## Minimum optical phonon frequency, maximum zone-centre phonon frequency without LO shift, mean nearest-neighbour distance and density computed for crystals of three elements

Below are calculated values of the minimum optical phonon frequency, maximum zone-centre phonon frequency without LO shift, mean nearest-neighbour distance and density for 10 crystals of three elements, obtained with PET-MAD-S 1.6+D3(BJ) in UPET.

| crystal | structure | min. optical phonon at Γ (cm⁻¹) | max. phonon at Γ, no LO shift (cm⁻¹) | mean nearest-neighbour distance (Å) | density (g/cm³) |
|---|---|---|---|---|---|
| Al4GaP5 | Imm2 | 93 | 459 | 2.3568 | 2.736 |
| Mg2AgSb | Heusler | 57 | 207 | 2.9819 | 5.659 |
| Sb2TeSe2 | R3m | 48 | 194 | 2.9013 | 6.082 |
| In4Se3S | Cm | 37 | 284 | 2.5986 | 5.301 |
| K4CdAs2 | R-3m | 36 | 262 | 2.9733 | 2.660 |
| WSeS | P6_3mc | 25 | 415 | 2.4496 | 8.483 |
| ZrTiS4 | P3m1 | 23 | 382 | 2.4946 | 3.492 |
| Ga4TeSe3 | P3m1 | 19 | 304 | 2.4733 | 5.172 |
| La2Se2S | P-6m2 | -70 | 314 | 2.9008 | 4.534 |
| Si2SnO6 | C222 | -94 | 1171 | 1.6436 | 3.112 |

The highest maximum zone-centre phonon frequency without LO shift in the table belongs to Si2SnO6, at 1171 cm⁻¹, while Sb2TeSe2 has the lowest, at 194 cm⁻¹. The mean nearest-neighbour distance and the maximum zone-centre phonon frequency without LO shift broadly move in opposite directions: a larger mean nearest-neighbour distance usually comes with a lower maximum zone-centre phonon frequency without LO shift. Mg2AgSb and Sb2TeSe2 run against this tendency. Although the mean nearest-neighbour distance of Mg2AgSb is larger, 2.9819 Å as against 2.9013 Å, its maximum zone-centre phonon frequency without LO shift (207 cm⁻¹) is higher than that of Sb2TeSe2 (194 cm⁻¹). Where the phonon table shows a negative frequency, this denotes an imaginary frequency, so the structure cannot be considered stable in this form.